### Exercise: bulk modulus and density of states near the Fermi level of crystals that contain indium

The table lists 6 crystals that contain indium together with their bulk modulus and density of states near the Fermi level. All values were calculated with PBEsol in VASP.

```
crystal                    bulk modulus (GPa)  DOS within 0.2 eV of the Fermi level (states/eV per atom)
GaInBi2 (P3m1)                          38.39                                                        0.1
In2BAsP2 (P3m1)                         72.20                                                        0.1
InAu (P6/mmm)                           88.23                                                        0.3
V2In (I4/mmm)                          147.36                                                        0.7
AlInO3 (cubic perovskite)              196.89                                                        0.3
Mn3InC (Pm-3m)                         211.80                                                        0.9
```

A tendency appears when we sort by the density of states near the Fermi level. As the density of states near the Fermi level becomes higher, the bulk modulus mostly becomes higher. V2In and AlInO3 run against this tendency. Although V2In has the higher density of states near the Fermi level (0.7 states/eV per atom, compared with 0.3 states/eV per atom for AlInO3), its bulk modulus of 147.36 GPa is lower than the 196.89 GPa of AlInO3.